I calculated the volume per atom, formation energy, minimum optical phonon frequency and maximum zone-centre phonon frequency without LO shift of 8 crystals that contain niobium with SevenNet-l3i5, using SevenNet, and the values are collected below.

| crystal | structure | volume per atom (Å³) | formation energy (eV/atom) | min. optical phonon at Γ (cm⁻¹) | max. phonon at Γ, no LO shift (cm⁻¹) |
|---|---|---|---|---|---|
| NbVCo3Cu3 | P-4m2 | 12.0 | 0.03 | 72.2 | 264.65 |
| TiNbSi2Ge2 | C2 | 15.4 | -0.48 | 122.9 | 402.33 |
| NbIr2RuO8 | Cmm2 | 11.2 | -1.28 | 108.2 | 721.21 |
| Hf2Ta3NbN6 | P-6m2 | 11.1 | -1.34 | 56.0 | 711.31 |
| NbGaSn2O6 | P4/mmm | 12.9 | -1.71 | -196.8 | 707.32 |
| Sr3Nb2SnO9 | P-3m1 | 13.8 | -2.53 | -116.4 | 717.18 |
| Ca4Nb2O9 | P-3m1 | 14.7 | -2.76 | -214.9 | 859.47 |
| Zr2NbO6 | Immm | 11.2 | -2.91 | 55.7 | 576.10 |

In general, where the minimum optical phonon frequency is higher, the formation energy tends to be higher too. An exception to this tendency: Zr2NbO6 has a minimum optical phonon frequency of 55.7 cm⁻¹, above the -196.8 cm⁻¹ of NbGaSn2O6, but its formation energy (-2.91 eV/atom) is lower than that of NbGaSn2O6 (-1.71 eV/atom). A reminder on reading the table: I write imaginary phonon frequencies with a minus sign, and a structure with any of them is not stable in this form.